Crystals of four elements: mean nearest-neighbour distance, net spin moment per atom, density and band gap

The following table gives mean nearest-neighbour distance, net spin moment per atom, density and band gap for 10 crystals of four elements, as calculated by the unnamed code at the HISS level.

```
crystal,mean nearest-neighbour distance (Å),net moment per atom (μB),density (g/cm³),band gap (eV)
FeCoRuGe (R-3m),2.526,1.27,9.531,0.00
Ba2TaFeO6 (Fm-3m),2.166,0.50,7.680,3.82
Mg2ZnNiO4 (Pm),1.962,0.25,4.210,3.35
FeAg2GeSe4 (Pmn2_1),2.437,0.50,5.448,1.63
Gd4BiSbO4 (P4/mmm),2.510,2.80,8.260,0.00
KLiMnCl6 (P312),2.399,0.33,2.184,2.76
KNaMnCl6 (P312),2.431,0.33,2.107,2.86
Mn3Cd2Re3Ge4 (Cmmm),2.591,0.94,9.541,0.00
FeCoRuGe (P3m1),2.484,1.26,9.619,0.00
Mg4ZnNi3O8 (P-6m2),2.005,0.38,4.431,3.73
```

Of all entries, Gd4BiSbO4 has the largest net spin moment per atom, at 2.80 μB, and Mg2ZnNiO4 the smallest, at 0.25 μB. A larger net spin moment per atom mostly goes with a higher density. The tendency does not hold for Gd4BiSbO4 compared with Mn3Cd2Re3Ge4. Although Gd4BiSbO4 has the larger net spin moment per atom (2.80 μB, against 0.94 μB for Mn3Cd2Re3Ge4), its density of 8.260 g/cm³ is lower than the 9.541 g/cm³ of Mn3Cd2Re3Ge4.